# Calculated density and volume per atom of crystals of space group P6_3/mmc

The table below lists the density and volume per atom of 9 crystals of space group P6_3/mmc, as I calculated them with PET-MAD-S 1.6 in UPET. The column with the mean atomic mass is taken from the formula, not from the calculations.

```json
[
  {"crystal": "AlAgSe2", "density (g/cm³)": 5.234, "mean atomic mass (u)": 73.2, "volume per atom (Å³)": 23.22},
  {"crystal": "Hf3Sb", "density (g/cm³)": 12.818, "mean atomic mass (u)": 164.3, "volume per atom (Å³)": 21.29},
  {"crystal": "NbP", "density (g/cm³)": 5.270, "mean atomic mass (u)": 61.9, "volume per atom (Å³)": 19.52},
  {"crystal": "InAg2", "density (g/cm³)": 9.514, "mean atomic mass (u)": 110.2, "volume per atom (Å³)": 19.23},
  {"crystal": "Hf2InC", "density (g/cm³)": 11.498, "mean atomic mass (u)": 121.0, "volume per atom (Å³)": 17.47},
  {"crystal": "Hf2CS", "density (g/cm³)": 11.206, "mean atomic mass (u)": 100.3, "volume per atom (Å³)": 14.86},
  {"crystal": "PtIr3", "density (g/cm³)": 22.018, "mean atomic mass (u)": 192.9, "volume per atom (Å³)": 14.55},
  {"crystal": "GaAuO2", "density (g/cm³)": 10.298, "mean atomic mass (u)": 74.7, "volume per atom (Å³)": 12.04},
  {"crystal": "Co2Ge", "density (g/cm³)": 9.467, "mean atomic mass (u)": 63.5, "volume per atom (Å³)": 11.14}
]
```

- The density of PtIr3, 22.018 g/cm³, is the highest in the table, and that of AlAgSe2, 5.234 g/cm³, is the lowest.
- The mean atomic mass tends to grow with the density, with some exceptions.
- The tendency does not hold for NbP and AlAgSe2. The density of NbP is higher (5.270 g/cm³ against 5.234 g/cm³), but its mean atomic mass (61.9 u) is lower than that of AlAgSe2 (73.2 u).
- Mean atomic mass divided by volume per atom gives the density. In the units used here, u and Å³, the quotient times 1.6605 is the density in g/cm³.